**Calculated minimum direct gap, effective hole mass and effective electron mass of crystals that contain aluminium**

Here are 13 crystals that contain aluminium, each with its minimum direct gap, effective hole mass and effective electron mass as calculated with LDA in CP2K 2026.2. All structures had been relaxed with PBEsol before these calculations.

| crystal | minimum direct gap (eV) | hole mass (mₑ) | electron mass (mₑ) |
|---|---|---|---|
| AlGa3In2N6 (Cm) | 1.069 | 0.4 | 0.1 |
| Al2Ga3InN6 (R3) | 2.031 | 0.5 | 0.2 |
| Sc3Al2InN6 (C2/m) | 0.717 | 0.3 | 0.3 |
| Al2InN3 (Cmc2_1) | 2.340 | 0.6 | 0.3 |
| Al6GaInN8 (Pm) | 2.567 | 0.9 | 0.3 |
| Sc5AlGaN7 (Cm) | 1.013 | 0.5 | 0.3 |
| AlN (wurtzite) | 4.287 | 0.7 | 0.3 |
| Al2O3 (R-3c) | 5.996 | 1.3 | 0.4 |
| LaAlO3 (Imma) | 3.659 | 1.6 | 0.5 |
| Sc2AlInS6 (R3) | 1.330 | 1.2 | 0.6 |
| Al7Te10 (R32) | 1.356 | 2.5 | 0.8 |
| Sc2AlBiO6 (R3) | 2.488 | 3.3 | 0.9 |
| ScAlO3 (R3c) | 4.747 | 1.1 | 3.2 |

The range of effective electron mass runs from 0.1 mₑ for AlGa3In2N6 up to 3.2 mₑ for ScAlO3. As a rule, a larger effective hole mass comes with a larger effective electron mass here, with some exceptions.

LaAlO3 and ScAlO3 go against this. LaAlO3 has the larger effective hole mass (1.6 mₑ against 1.1 mₑ), yet its effective electron mass is smaller (0.5 mₑ against 3.2 mₑ). The 4 crystals that contain oxygen have a mean effective electron mass of 1.2 mₑ, the rest one of 0.4 mₑ.